Crystals that contain niobium: Fermi velocity, bulk modulus and Young's modulus

The following table gives the Fermi velocity, bulk modulus and Young's modulus of 7 crystals that contain niobium. The values are results of WC calculations carried out in SIESTA.

| crystal | structure | mean Fermi velocity (×10⁵ m/s) | bulk modulus (GPa) | Young's modulus (GPa) |
|---|---|---|---|---|
| NbSi2 | I4/mmm | 6.801 | 179 | 326.16 |
| NbW | Cmmm | 7.667 | 256 | 233.87 |
| NbC | rock salt | 8.126 | 321 | 522.35 |
| NbW | CsCl type | 8.259 | 253 | 233.51 |
| NbZn3 | Cu3Au type | 5.556 | 145 | 216.47 |
| NbN | rock salt | 8.842 | 326 | 348.79 |
| NbH2 | fluorite | 5.539 | 194 | 223.08 |

The highest Fermi velocity belongs to NbN (8.842 ×10⁵ m/s) and the lowest to NbH2 (5.539 ×10⁵ m/s). On the whole, the Fermi velocity is higher where the bulk modulus is higher. The tendency fails for NbW (Cmmm) relative to NbW (CsCl type): the bulk modulus is higher for NbW (Cmmm) (256 GPa, as against 253 GPa), whereas the Fermi velocity is lower (7.667 ×10⁵ m/s, as against 8.259 ×10⁵ m/s).